## Surface energy and band gap calculated for films that contain oxygen

The table below lists the surface energy and band gap of 8 films that contain oxygen, all calculated with PBE in VASP 6.6.1.

```
crystal,crystal structure,film,surface energy (J/m²),band gap (eV)
Sr4Sb2O(100),I4/mmm,7.5 Å,0.8,0.000
Ti2O(11-20),CdI2 type,8.9 Å,2.1,0.000
ZnSnO3(100),C2/m,18.9 Å,0.6,0.557
Y2HfO5(001),Cmcm,16.3 Å,1.2,3.050
LiAlO2(11-20),R-3m,9.8 Å,2.0,3.499
IrO2(100),rutile,4.5 Å,1.8,0.000
ZnCdO2(11-20),R3m,5.1 Å,0.7,1.079
SrZrTiPbO6(100),I-4,8.6 Å,0.9,2.528
```

If one sorts the table by surface energy, the band gap shows no clear pattern along the list.